Computed density of states near the Fermi level, density and formation energy of selected crystals of space group R-3m that contain antimony

We calculated the density of states near the Fermi level, density and formation energy of 10 crystals of space group R-3m that contain antimony with PBEsol in GPAW, and the table summarizes the results. Unlike the other columns, the mean atomic mass follows from the chemical formula and needs no calculation.

```
crystal     DOS within 0.2 eV of the Fermi level (states/eV per atom)  density (g/cm³)  formation energy (eV/atom)  mean atomic mass (u)
CuSbTe2                                                         0.342             7.48                     −0.0252                110.13
Na2Li4InSb                                                      0.330             3.19                     −0.3519                 38.79
MgZrSb2                                                         0.363             6.00                     −0.4330                 89.76
Cd6SbAs3                                                        0.261             6.46                      0.1283                102.10
SnSb3                                                           0.347             6.98                     −0.0185                121.00
Ag2Sb                                                           0.294             9.40                      0.1233                112.50
SrZrSb2                                                         0.245             6.05                     −0.8383                105.59
Mg4GaSb                                                         0.194             3.33                     −0.2160                 48.12
AgSbTe2                                                         0.270             7.51                     −0.0813                121.21
AgSbSe2                                                         0.153             7.07                     −0.1783                 96.89
```

The density ranges from 3.19 g/cm³ for Na2Li4InSb to 9.40 g/cm³ for Ag2Sb. Crystals with a higher mean atomic mass mostly have a higher density as well, though this is a tendency and not a strict rule. Compare SnSb3 with CuSbTe2. Although SnSb3 has the higher mean atomic mass (121.00 u versus 110.13 u), its density of 6.98 g/cm³ is lower than the 7.48 g/cm³ of CuSbTe2. It may seem surprising that SnSb3 is less dense than CuSbTe2 although its atoms are heavier. The explanation is that they take up more room, 28.8 Å³ per atom against 24.5 Å³, and density is the mean atomic mass divided by the volume per atom. Of the crystals in the table, 3 contain silver. Their mean density is 7.99 g/cm³, while the others average 5.64 g/cm³.